The change in volume per atom and distance to the site's neighbours of 9 point defects in crystals that contain gallium follow, all computed in SevenNet with SevenNet-l3i5+D3(BJ).

| crystal | crystal structure | defect | change in volume (%) | mean distance to neighbours (Å) |
|---|---|---|---|---|
| Ga5InP6 | P3m1 | 20% Zn | −0.511 | 2.354 |
| GaAlN2 | Cm | Ge-doped, cell of 36 atoms | −0.079 | 1.903 |
| Ga3InSe3S | P3m1 | 3.7% Cd | 0.864 | 2.628 |
| GaInO3 | P6_3/mmc | 16.7% Ge | 0.305 | 1.881 |
| GaSe | P-6m2 | 2.78% Ge | −0.182 | 2.474 |
| InGaZnO4 | R3m | Si-doped, cell of 28 atoms | −1.180 | 1.773 |
| Ga2AsP | R3m | Al-doped, cell of 28 atoms | −0.007 | 2.400 |
| GaInSe2 | P6_3mc | Hg-doped, −1.5% biaxial strain in the (0001) plane, cell of 32 atoms | 0.639 | 2.675 |
| GaIn3S4 | P3m1 | Hg-doped, cell of 32 atoms | 0.547 | 2.624 |

Of all entries, Ga3InSe3S with 3.7% Cd has the largest change in volume per atom, 0.864 %, and Si-doped InGaZnO4 the smallest, −1.180 %. Sorting by change in volume per atom roughly sorts by distance to the site's neighbours too: the larger the change in volume per atom, the larger the distance to the site's neighbours, on the whole. Compare GaInO3 with 16.7% Ge with GaSe with 2.78% Ge: the change in volume per atom of GaInO3 with 16.7% Ge is larger at 0.305 % (against −0.182 %), but its distance to the site's neighbours of 1.881 Å is smaller than the 2.474 Å of GaSe with 2.78% Ge. Of the crystals listed, 3 contain selenium. Their mean change in volume per atom is 0.440 %, that of the others −0.154 %.